### Calculated values of density, longitudinal speed of sound and maximum zone-centre phonon frequency without LO shift for crystals of three elements

I computed the density, longitudinal speed of sound and maximum zone-centre phonon frequency without LO shift of 10 crystals of three elements at the PET-OMat-S level with UPET 0.3.1, and the table below summarizes the values. The mean atomic mass follows from the formula alone and is not a result of the calculations.

```
crystal    structure  mean atomic mass (u)  density (g/cm³)  longitudinal speed of sound (km/s)  max. phonon at Γ, no LO shift (cm⁻¹)
LuPtSn2       P4/mmm                 151.9           11.690                                 3.4                                163.12
Pb5SeS4         R-3m                 124.3            7.472                                 3.3                                222.24
TiTaW2          P4mm                 149.1           14.791                                 4.3                                258.29
NaInS2          R-3m                  50.5            3.879                                 4.6                                271.41
ScAuP          P-62m                  91.0            8.672                                 4.0                                272.57
Fe3Co3Ni2       Pmmm                  57.7            8.576                                 5.4                                285.39
RuMoGe2         P2_1                  85.6            9.383                                 5.4                                296.05
PdRuSi2       Pmn2_1                  65.9            7.711                                 6.4                                421.19
ZnBeS2        P6_3mc                  34.6            3.323                                 6.4                                613.59
NbSi2C3        I-4m2                  30.9            4.346                                 8.0                                765.12
```

Crystals with a higher maximum zone-centre phonon frequency without LO shift tend to have a higher longitudinal speed of sound as well, although the trend is not without exceptions. For Pb5SeS4 and LuPtSn2, the trend is reversed: Pb5SeS4 has the higher maximum zone-centre phonon frequency without LO shift of the two (222.24 cm⁻¹ and 163.12 cm⁻¹), but the longitudinal speed of sound of Pb5SeS4 (3.3 km/s) is lower than that of LuPtSn2 (3.4 km/s). Of the crystals in the table, NbSi2C3 has the highest longitudinal speed of sound (8.0 km/s) and Pb5SeS4 the lowest (3.3 km/s).